The following 10 carbon-doped crystals that contain nitrogen were calculated with PET-OMat-S+D3(BJ) in UPET 0.3.1, and the table reports their change in volume per atom and distance to the site's neighbours.

| crystal | crystal structure | defect | change in volume (%) | mean distance to neighbours (Å) |
|---|---|---|---|---|
| ScN | rock salt | C-doped, cell of 32 atoms | 0.598 | 2.25 |
| Hf3N4 | I-43d | C-doped, cell of 28 atoms | 0.485 | 2.39 |
| Mg3N2 | P6_3/mmc | C-doped, cell of 70 atoms | 0.652 | 2.06 |
| AlN | zinc blende | C-doped, cell of 54 atoms | 0.854 | 1.90 |
| Si3N4 | P6_3/m | C-doped, cell of 28 atoms | 1.296 | 1.80 |
| Al2PN | P3m1 | C-doped, cell of 36 atoms | -0.102 | 1.99 |
| Al5GaN6 | P31m | C-doped, cell of 36 atoms | 1.245 | 1.91 |
| Al2GaIn3N6 | Cm | C-doped, cell of 48 atoms | 0.592 | 2.05 |
| Si3Ge3N8 | Pm | C-doped, cell of 28 atoms | 1.204 | 1.82 |
| Si2GeN4 | R3m | C-doped, cell of 28 atoms | 1.048 | 1.91 |

- Of all entries, C-doped Si3N4 shows the largest change in volume per atom (1.296 %). At the other end stands C-doped Al2PN, with -0.102 %.
- A larger distance to the site's neighbours usually goes with a smaller change in volume per atom in this table.
- The trend does not hold for C-doped ScN and C-doped Al2PN. Although the distance to the site's neighbours of C-doped ScN is larger (2.25 Å compared with 1.99 Å), its change in volume per atom of 0.598 % is larger than the -0.102 % of C-doped Al2PN.
- For the 3 entries that contain silicon, the change in volume per atom averages 1.183 %. The corresponding mean for the other entries is 0.618 %.